Results for films that contain silicon: electron affinity and band gap

Calculated with PBEsol in GPAW, the electron affinity and band gap of 7 films that contain silicon are collected in the table below.

| crystal | crystal structure | film | electron affinity (eV) | band gap (eV) |
|---|---|---|---|---|
| Si2GeC(100) | Pmn2_1 | 10.1 Å | 4.630 | 0.3 |
| Si5Ge(010) | Imm2 | 11.6 Å, H-capped | 3.711 | 0.8 |
| Si2Ge(100) | C2/m | 11.7 Å, H-capped | 3.673 | 0.9 |
| SiGe(11-20) | P3m1 | 5.9 Å, H-capped | 3.267 | 1.4 |
| SiGe2(11-20) | P3m1 | 5.9 Å, H-capped | 3.214 | 1.4 |
| Si3Sn(11-20) | P3m1 | 6.0 Å, H-capped | 3.110 | 2.0 |
| SiC(10-10) | P6_3mc | 5.3 Å, H-capped | 2.049 | 3.0 |

The largest band gap in the table belongs to SiC(10-10), at 3.0 eV, and the smallest to Si2GeC(100), at 0.3 eV. In most pairs, the crystal with the larger electron affinity has the smaller band gap.